**Gap between filled and empty levels and maximum atomic spin moment of point defects in crystals that contain aluminium**

Here we look at 11 point defects in crystals that contain aluminium. For each one, HSEsol calculations in VASP gave the gap between filled and empty levels and maximum atomic spin moment shown in the table. The crystal structures were relaxed beforehand with another method, r2SCAN.

| crystal | crystal structure | defect | gap between filled and empty levels (eV) | max. spin moment of an atom (μB) |
|---|---|---|---|---|
| Al3Ga4Sb7 | R3m | Sb-on-Ga antisite (site 4 of 4), cell of 42 atoms | 0.0 | 0.0 |
| AlGa2InAs4 | P-4m2 | As vacancy (next to 2 Ga and 2 In), cell of 63 atoms | 0.2 | 0.1 |
| Li3AlH6 | R-3 | Hg-doped, cell of 40 atoms | 0.0 | 0.1 |
| ScAl2BiO6 | R3 | Sc vacancy, cell of 39 atoms | 0.6 | 0.2 |
| GaAl3N4 | Pm | C-doped, cell of 32 atoms | 1.2 | 0.3 |
| AlInSbAs | P3m1 | In vacancy (next to 4 As), cell of 35 atoms | 0.0 | 0.3 |
| TaNb3Al4O16 | Immm | Ge-doped, cell of 24 atoms | 1.0 | 0.4 |
| ScAlN2 | R3m | Al vacancy, cell of 27 atoms | 1.6 | 0.6 |
| Al2Ga3N5 | R3m | Al vacancy (site 2 of 2), cell of 39 atoms | 1.2 | 0.6 |
| GaAlN2 | P3m1 | Fe-doped, cell of 32 atoms | 3.0 | 4.0 |
| MnAl2O4 | spinel | Bi-doped, cell of 56 atoms | 0.6 | 4.5 |

Averaged over the 4 crystals that contain nitrogen, the gap between filled and empty levels is 1.8 eV. The remaining crystals average 0.3 eV. In most cases a crystal with a larger gap between filled and empty levels than another also has a larger maximum atomic spin moment. Bi-doped MnAl2O4 and C-doped GaAl3N4 break the rule: C-doped GaAl3N4 has a larger gap between filled and empty levels (1.2 eV against 0.6 eV) and still a smaller maximum atomic spin moment (0.3 μB against 4.5 μB). The As vacancy in AlGa2InAs4 and the In vacancy in AlInSbAs also break the trend. Of the two, the As vacancy in AlGa2InAs4 has the larger gap between filled and empty levels, 0.2 eV compared with 0.0 eV, yet its maximum atomic spin moment, 0.1 μB, is smaller than that of the In vacancy in AlInSbAs, 0.3 μB.